Crystals that contain oxygen compared by transverse speed of sound and shear modulus

Listed are 6 crystals that contain oxygen together with their transverse speed of sound and shear modulus. The values were calculated in MACE 0.3.16 with MACE-MPA-0. While the other quantities are calculated, the mean atomic mass is fixed by the chemical formula.

```
crystal                    mean atomic mass (u)  transverse speed of sound (km/s)  shear modulus (GPa)
Na2LiAgO2 (C2/c)                           32.1                              1.72                10.31
CdSn2O5 (Cmcm)                             53.7                              2.40                35.11
CaTaO3 (cubic perovskite)                  53.8                              2.87                56.75
MnGeO3 (R3c)                               35.1                              3.66                73.89
HfGeO4 (P4/nbm)                            52.5                              3.07                79.01
Re2WO9 (P-3m1)                             58.4                              4.05               114.46
```

- With 114.46 GPa, Re2WO9 shows the highest shear modulus of the set, while Na2LiAgO2, with 10.31 GPa, shows the lowest.
- For most pairs of crystals in the table, the one with the higher shear modulus also has the higher transverse speed of sound.
- The tendency does not hold for HfGeO4 and MnGeO3. With a shear modulus of 79.01 GPa, HfGeO4 exceeds MnGeO3 (73.89 GPa) in this respect, but its transverse speed of sound of 3.07 km/s is lower than that of MnGeO3, which is 3.66 km/s.